# Volume per atom and formation energy of crystals that contain calcium

The table lists volume per atom and formation energy for 14 crystals that contain calcium. All values were calculated with SevenNet-l3i5+D3(BJ) in SevenNet 0.13.0.

| crystal | structure | volume per atom (Å³) | formation energy (eV/atom) |
|---|---|---|---|
| Na2CaH2Cl2 | P4/mmm | 23.46 | -1.172 |
| CaZrAl2O6 | R32 | 9.83 | -3.143 |
| NaCa2Ta3O10 | P4/mmm | 14.30 | -2.858 |
| Rb2CaH2Cl2 | P4/mmm | 28.75 | -1.354 |
| BaCaSO | R3m | 21.90 | -2.414 |
| BaCaTi2O6 | P4/mmm | 12.18 | -3.174 |
| K2CaH2Cl2 | P4/mmm | 26.47 | -1.361 |
| CaSnO3 | I4/mcm | 12.75 | -2.304 |
| Ca2SnPbF8 | P4mm | 15.50 | -3.061 |
| CaHf2PbO6 | I-42m | 13.38 | -3.036 |
| CaLaScO4 | I4mm | 14.83 | -2.842 |
| CaTi2PbO6 | P4mm | 12.25 | -2.768 |
| BaCa3Zr4O12 | P-42m | 13.80 | -3.263 |
| Cs2CaH2Cl2 | P4/mmm | 32.18 | -1.364 |

The trend is positive. A larger volume per atom usually comes with a higher formation energy. Compare Ca2SnPbF8 with CaSnO3. The volume per atom of Ca2SnPbF8 is larger, at 15.50 Å³ against 12.75 Å³. The formation energy of Ca2SnPbF8 is lower, at -3.061 eV/atom against -2.304 eV/atom. This breaks the trend. A mean volume per atom of 27.71 Å³ holds for the 4 crystals that contain chlorine. The remaining ones average 14.07 Å³.